# Calculated work function and maximum atomic spin moment of films that contain cobalt

This table contains 9 films that contain cobalt and their work function and maximum atomic spin moment, each calculated with LDA in VASP 6.6.1.

| crystal | crystal structure | film | work function (eV) | max. spin moment of an atom (μB) |
|---|---|---|---|---|
| CoIr(11-20) | R-3m | 9.2 Å | 5.156 | 1.51 |
| FeCo2Pt(010) | C2/m | 7.7 Å | 4.903 | 2.84 |
| Fe3CoB2(110) | Fmm2 | 8.8 Å | 4.845 | 2.39 |
| CoRh(100) | Pmmn | 7.8 Å | 4.873 | 1.68 |
| Fe2Co(010) | Cmmm | 11.8 Å | 5.224 | 2.62 |
| MnCo2Si(110) | Heusler | 5.8 Å | 5.074 | 3.08 |
| Fe2CoNi(110) | P4/mmm | 6.1 Å | 5.255 | 2.70 |
| TiMnCo2(110) | Heusler | 6.0 Å | 4.779 | 3.09 |
| VAlFeCo(110) | F-43m | 5.9 Å | 4.963 | 0.00 |

No consistent relation between the maximum atomic spin moment and the work function is apparent here. The maximum atomic spin moment ranges from 0.00 μB for VAlFeCo(110) to 3.09 μB for TiMnCo2(110).